Below are the maximum atomic spin moment and maximum gap near the Fermi level of 13 point defects in crystals that contain oxygen. All values were calculated with PBE0 in VASP. Before these calculations, the structures were relaxed with a different method, PBEsol.

```
crystal     crystal structure                                      defect  max. spin moment of an atom (μB)  max. gap near the Fermi level (eV)
BaSrTi2O6                Amm2                                     8.33% N                               0.6                                 1.7
HfO2                   P2_1/c                                     6.25% N                               0.5                                 3.2
Ba3Hf2SnO9             P4/mmm                                     5.56% N                               0.7                                 2.5
Hf2GeO6                  C222                   B-doped, cell of 36 atoms                               0.2                                 4.2
HfTi3O8                  P2/m  Ti vacancy (site 1 of 2), cell of 23 atoms                               0.6                                 2.4
LuScTa2O8                  P2           Ta interstitial, cell of 25 atoms                               0.3                                 3.4
Zr3HfO8                 I-42m                  Ta-doped, cell of 24 atoms                               0.7                                 4.2
HfTiO4                 Pmc2_1                  Sc-doped, cell of 24 atoms                               0.5                                 3.9
ZrHfO4                  P-4m2                  Ta-doped, cell of 24 atoms                               0.7                                 4.2
WMoO6                    P4/n                                     8.33% N                               0.5                                 0.5
Li2H2SeO5                P2_1                                    12.5% Hg                               0.5                                 2.7
TiSiO4                   P321                                     12.5% N                               0.6                                 3.4
GaCuO2               P6_3/mmc         Cu-on-Ga antisite, cell of 32 atoms                               0.9                                 1.3
```

For these crystals, knowing the maximum gap near the Fermi level says little about the maximum atomic spin moment. The 7 crystals that contain hafnium have a mean maximum gap near the Fermi level of 3.5 eV, while the others have one of 2.2 eV.